Calculated change in volume per atom and substitution energy for copper-doped crystals

For 20 copper-doped crystals I calculated the change in volume per atom and substitution energy with SevenNet-l3i5, using SevenNet 0.13.0. The results are in the table.

```
crystal,crystal structure,defect,change in volume (%),substitution energy (eV)
MgZnCdO3,Imm2,"Cu-doped, cell of 30 atoms",-2.36,1.50
Mg3H3N,Pm-3m,"Cu-doped, cell of 28 atoms",-1.81,2.17
Ti,hcp,"Cu-doped, cell of 36 atoms",-1.19,-0.14
GaP,zinc blende,"Cu-doped, cell of 54 atoms",-1.04,1.19
Zn2CdTe3,P6_3mc,"Cu-doped, cell of 36 atoms",-0.61,0.97
W,bcc,"Cu-doped, cell of 32 atoms",-0.42,1.58
LaRu2P2,I4/mmm,"Cu-doped, cell of 25 atoms",-0.33,0.92
LaRu2,cubic Laves,"Cu-doped, cell of 24 atoms",-0.26,-0.30
MgAlGaO4,Imma,"Cu-doped, cell of 28 atoms",-0.15,5.01
ZnGa2O4,spinel,"Cu-doped, cell of 28 atoms",-0.12,2.69
MgZnSn2O6,R3,"Cu-doped, cell of 40 atoms",-0.04,2.27
Co,fcc,"Cu-doped, cell of 27 atoms",0.07,0.38
MgZnO2,Cm,"Cu-doped, −1.5% biaxial strain in the (10-10) plane, cell of 36 atoms",0.08,2.54
Fe2As,P4/nmm,"Cu-doped, cell of 24 atoms",0.16,0.54
CoNi4Ru3,P2/m,"Cu-doped, cell of 32 atoms",0.25,0.52
FeCo3Ni3Pt,P-4m2,"Cu-doped, cell of 32 atoms",0.35,-0.04
FeCo3B4,Pm,"Cu-doped, cell of 32 atoms",0.84,1.51
VFeB2,Amm2,"Cu-doped, cell of 28 atoms",0.85,1.43
Co3NiSi8,Pmmm,"Cu-doped, cell of 24 atoms",1.78,2.38
CoNiSi4,R-3m,"Cu-doped, cell of 24 atoms",1.79,1.90
```

I see no clear relation between change in volume per atom and substitution energy in this table. Cu-doped MgAlGaO4 has the highest substitution energy in the table, 5.01 eV, and Cu-doped LaRu2 has the lowest substitution energy, -0.30 eV.

For these energies the defects are neutral, and atoms are added or removed by exchange with the pure elements.